### Table of formation energy, mean nearest-neighbour distance and density for crystals that contain germanium

Using UPET and PET-OMat-S, we calculated the formation energy, mean nearest-neighbour distance and density for 19 crystals that contain germanium, and the table shows the results. The average atomic mass comes from the chemical formula rather than from the calculations.

| crystal | formation energy (eV/atom) | mean nearest-neighbour distance (Å) | mean atomic mass (u) | density (g/cm³) |
|---|---|---|---|---|
| Mg3CdGe2 (Pn-3m) | -0.177 | 2.8012 | 55.1 | 4.06 |
| Ge4SnTe2S3 (I4mm) | -0.134 | 2.6504 | 76.1 | 4.92 |
| Cu2AgGe (Heusler) | 0.099 | 2.6689 | 76.9 | 8.73 |
| HfNbGe2 (R-3m) | -0.358 | 2.6609 | 104.2 | 9.04 |
| AuRuGe2 (Pmn2_1) | -0.060 | 2.5125 | 110.8 | 10.88 |
| Mg2GeSe3 (P-3m1) | -0.872 | 2.7780 | 59.7 | 4.56 |
| Ge5Te4S (I4/mmm) | -0.069 | 2.8385 | 90.6 | 5.79 |
| Ni3PdIr4Si5Ge3 (Pm) | -0.490 | 2.3961 | 88.1 | 10.18 |
| EuPtGe3 (I4mm) | -0.662 | 2.6496 | 113.0 | 9.13 |
| ZrSiGe (Fdd2) | -0.547 | 2.7033 | 64.0 | 6.05 |
| YNb3Mn3Ge6 (P6mm) | -0.331 | 2.6063 | 74.5 | 7.35 |
| SiGe8Sn (Cm) | 0.027 | 2.4848 | 72.8 | 4.90 |
| Si2GeC3 (P3m1) | -0.041 | 1.9042 | 27.5 | 4.14 |
| NiPd2PtGe2 (P-6m2) | -0.350 | 2.5367 | 102.0 | 11.48 |
| NiPd5Ge3 (Amm2) | -0.493 | 2.4832 | 89.9 | 10.03 |
| CaMgGeSe3 (P-6) | -0.890 | 2.7167 | 62.3 | 3.94 |
| SiGe4SnN8 (C2/m) | -0.069 | 1.9437 | 39.2 | 6.21 |
| Co3SiGe (Cmcm) | -0.210 | 2.3160 | 55.5 | 7.65 |
| LiFe3Co3Si2Ge2 (R3m) | -0.273 | 2.3834 | 50.2 | 6.92 |

Here density and mean atomic mass go hand in hand. Where the density is higher, the mean atomic mass is usually higher too. Compare Co3SiGe with Ge4SnTe2S3. Co3SiGe has a higher density, 7.65 g/cm³ against 4.92 g/cm³, and still its mean atomic mass, at 55.5 u, is lower than that of Ge4SnTe2S3, at 76.1 u. The heavier atoms of Ge4SnTe2S3 would, on their own, make it denser than Co3SiGe. What turns this around is the volume per atom, 25.67 Å³ for Ge4SnTe2S3 and 12.04 Å³ for Co3SiGe. Density is mean atomic mass divided by that volume, so Ge4SnTe2S3 ends up the less dense of the two. The same thing happens with SiGe4SnN8 and CaMgGeSe3. With 6.21 g/cm³, SiGe4SnN8 has the higher density of the two (CaMgGeSe3 has 3.94 g/cm³), and still its mean atomic mass is lower, at 39.2 u against 62.3 u for CaMgGeSe3. Why is CaMgGeSe3 less dense than SiGe4SnN8 when its atoms are heavier? The larger volume per atom, 26.28 Å³ against 10.49 Å³, explains it. Density is simply mean atomic mass divided by volume per atom, and here the volume wins. Split the table in two. The 3 crystals that contain palladium average 10.56 g/cm³ in density, the others 6.52 g/cm³.